# Films with (110) faces compared by electron affinity and band gap

Here are 9 films with (110) faces, each with its electron affinity and band gap as calculated by PBE. The calculations were run in GPAW 26.7.0. Before these calculations, each structure was relaxed with another method, r2SCAN.

```
crystal	crystal structure	film	electron affinity (eV)	band gap (eV)
CdO(110)	zinc blende	7.2 Å	5.026	0.632
InAs(110)	zinc blende	6.4 Å	4.296	0.524
GaP(110)	zinc blende	13.6 Å	4.235	1.038
BN(110)	zinc blende	6.4 Å	4.175	2.188
NaNO2(110)	Imm2	12.1 Å	3.203	2.457
AlN(110)	zinc blende	10.8 Å	2.873	2.639
Si3Sn(110)	C2/m	3.9 Å, H-capped	2.579	3.094
ScN(110)	zinc blende	6.8 Å	2.071	1.533
K2SiF6(110)	Fm-3m	11.4 Å	1.373	6.864
```

- Of all the crystals in the table, K2SiF6(110) has the largest band gap, at 6.864 eV, and InAs(110) has the smallest, at 0.524 eV.
- The band gap and the electron affinity are broadly linked in an inverse way, in that crystals with a larger band gap mostly show a smaller electron affinity.
- Compare NaNO2(110) and ScN(110): the band gap is larger for NaNO2(110) (2.457 eV, against 1.533 eV), while the electron affinity is larger (3.203 eV, against 2.071 eV).